Crystals that contain aluminium: minimum direct gaps

I ran 17 crystals that contain aluminium through SIESTA at the LDA level. The table gives their minimum direct gaps. Before these runs, the structures were relaxed with a different method, r2SCAN. I didn't calculate the mean atomic mass. It's taken from the formula of each crystal.

```
crystal       structure  minimum direct gap (eV)  mean atomic mass (u)
Sc4Al3N7           R-3m                    1.544                 25.63
AlN           rock salt                    6.083                 20.49
AlGa2InP4         P-4m2                    1.350                 50.64
MgHfAl2O6           R32                    3.807                 35.28
Cs2NaAlF6         Fm-3m                    6.706                 42.98
Al7Sb4As3            Cm                    1.072                 64.33
Al2InBP4             Cm                    0.509                 37.94
ScAlO3               Cm                    2.949                 23.99
Al2GaN3          P4/nmm                    2.235                 27.62
Al2InBAs4            Cm                    0.151                 59.91
YAlInN3            Imm2                    1.292                 45.45
YAlO3              R-3c                    5.026                 32.78
AlGa4In3P8           Pm                    0.958                 56.13
Al5Ga3Sb4As4         Cm                    0.147                 70.68
CaHfAl2O6           R32                    3.895                 36.85
Al2GaAs3           P3m1                    1.041                 58.08
GaAl3As4            R3m                    1.188                 56.29
```

For minimum direct gap, Cs2NaAlF6 is at the top with 6.706 eV. Al5Ga3Sb4As4 is at the bottom with 0.147 eV. Minimum direct gap and mean atomic mass tend to go opposite ways. Where the minimum direct gap is larger, the mean atomic mass is usually lower. It doesn't hold for every pair. Cs2NaAlF6 has a minimum direct gap of 6.706 eV and Sc4Al3N7 one of 1.544 eV. Still, the mean atomic mass of Cs2NaAlF6 (42.98 u) is higher than that of Sc4Al3N7 (25.63 u). Another case is GaAl3As4 against Al2InBP4. With 1.188 eV against 0.509 eV, GaAl3As4 has the larger minimum direct gap. Even so, its mean atomic mass is higher: 56.29 u for GaAl3As4 and 37.94 u for Al2InBP4. I split the table. The 5 crystals that contain arsenic average 0.720 eV in minimum direct gap. The remaining ones average 3.030 eV.